Each of the 12 crystals of four elements in the table was calculated with revTPSS in VASP 6.6.1, and the table gives the resulting effective electron mass, effective hole mass and minimum direct gap. The geometries of the crystals come from an earlier relaxation with PBE.

```
crystal	structure	electron mass (mₑ)	hole mass (mₑ)	minimum direct gap (eV)
TaAlSi2O8	I-4m2	1.25	1.9	4.3
YScAl2O6	P-3m1	0.40	1.2	4.1
LuYAl2O6	P-3m1	0.37	1.1	3.9
KLaZr2O6	I-42m	2.86	1.3	3.8
Sr3Zr2HfO9	P-3m1	0.50	1.2	3.7
ScAl2InO6	R3	0.38	2.0	3.5
LiAgBrCl	P4/mmm	0.28	0.6	3.4
BaCa7Zn4S12	Pm	0.52	0.7	2.4
AlGaBP3	C222_1	0.33	0.3	1.5
La3Si2N3O4	Immm	0.46	0.9	1.4
Mg2SiSnAs4	C2	0.10	0.2	1.1
Cd3TeSeS	Imm2	0.08	0.2	0.6
```

On the whole, effective hole mass and effective electron mass rise together in this table: where the effective hole mass is larger, the effective electron mass is mostly larger too. A departure from this pattern is seen for ScAl2InO6 and BaCa7Zn4S12. Their effective hole masses are 2.0 mₑ and 0.7 mₑ, so ScAl2InO6 has the larger effective hole mass, but the effective electron masses are 0.38 mₑ and 0.52 mₑ, so the effective electron mass of ScAl2InO6 is smaller. The effective electron mass ranges from 0.08 mₑ for Cd3TeSeS to 2.86 mₑ for KLaZr2O6.